# Computed shear modulus and elastic constant C11 of crystals of four elements

The data cover 11 crystals of four elements. Their shear modulus and elastic constant C11 were computed in UPET at the PET-OMat-S level.

| crystal | structure | shear modulus (GPa) | C11 (GPa) |
|---|---|---|---|
| ZrHf2C2N | P3m1 | 167.6 | 460 |
| Mg2ZnCdTe4 | P3m1 | 13.9 | 55 |
| Ti4P2IBr | P-6m2 | 57.4 | 153 |
| Hf2SiGeO8 | I-4m2 | 95.0 | 376 |
| Cd2Fe3Ni3C2 | P4mm | 68.0 | 287 |
| CsNaNbSe2 | P3m1 | 8.7 | 42 |
| HgSnTeS | P4/mmm | 18.7 | 54 |
| Sr2CrFeSe6 | Fm-3m | 3.7 | 50 |
| CsBa2PCl2 | P-6m2 | 10.8 | 39 |
| Y2AlInN4 | P3m1 | 33.8 | 167 |
| Y2MnNiPb2 | P-4m2 | 29.8 | 108 |

A higher elastic constant C11 tends to go with a higher shear modulus. The rule does not hold for every pair. Against the trend, the shear modulus of Sr2CrFeSe6 is lower than that of CsBa2PCl2, at 3.7 GPa against 10.8 GPa. This holds although the elastic constant C11 of Sr2CrFeSe6 is higher, at 50 GPa against 39 GPa. The elastic constant C11 ranges from 39 GPa for CsBa2PCl2 to 460 GPa for ZrHf2C2N.